# Substitution energy, distance to the site's neighbours and change in volume per atom for a set of chlorine-doped crystals

This table contains 12 chlorine-doped crystals. Their substitution energy, distance to the site's neighbours and change in volume per atom were computed with SevenNet-l3i5 in SevenNet.

| crystal | crystal structure | defect | substitution energy (eV) | mean distance to neighbours (Å) | change in volume (%) |
|---|---|---|---|---|---|
| Ti4C3N | R-3m | Cl-doped, cell of 32 atoms | 2.255 | 2.307 | 2.3 |
| K2TaSbO6 | Fm-3m | Cl-doped, cell of 40 atoms | 3.900 | 2.313 | 3.6 |
| MgZnSe2 | P3m1 | Cl-doped, cell of 36 atoms | −0.257 | 2.747 | 0.6 |
| SrTiO3 | cubic perovskite | Cl-doped, cell of 40 atoms | 3.558 | 2.270 | 3.1 |
| MgZnO2 | R-3m | Cl-doped, cell of 28 atoms | 4.045 | 2.397 | 5.5 |
| AlF3 | R-3c | Cl-doped, cell of 32 atoms | 3.867 | 2.164 | 1.8 |
| ReO3 | ReO3 type | Cl-doped, cell of 32 atoms | 2.435 | 2.303 | 0.0 |
| Zr2InC | P6_3/mmc | Cl-doped, cell of 32 atoms | 0.199 | 2.496 | 1.3 |
| CeO2 | fluorite | Cl-doped, cell of 24 atoms | 3.222 | 2.554 | 4.6 |
| Li2Se | antifluorite | Cl-doped, cell of 48 atoms | −0.169 | 2.746 | −0.5 |
| ZnGaTlO4 | R3m | Cl-doped, cell of 28 atoms | 2.091 | 2.307 | 4.0 |
| Mg4P2Se | P4/mmm | Cl-doped, cell of 28 atoms | −0.775 | 2.706 | 0.4 |

The substitution energy ranges from −0.775 eV for Cl-doped Mg4P2Se to 4.045 eV for Cl-doped MgZnO2. Crystals with a larger change in volume per atom tend to have a higher substitution energy as well. An exception is formed by Cl-doped ZnGaTlO4 and Cl-doped AlF3: Cl-doped ZnGaTlO4 has the larger change in volume per atom (4.0 % against 1.8 %), yet its substitution energy is lower (2.091 eV against 3.867 eV). Crystals that contain selenium, 3 in number, average −0.400 eV in substitution energy, while the remaining crystals average 2.841 eV. The energies listed are for neutral defects, the atoms being exchanged with the pure elements.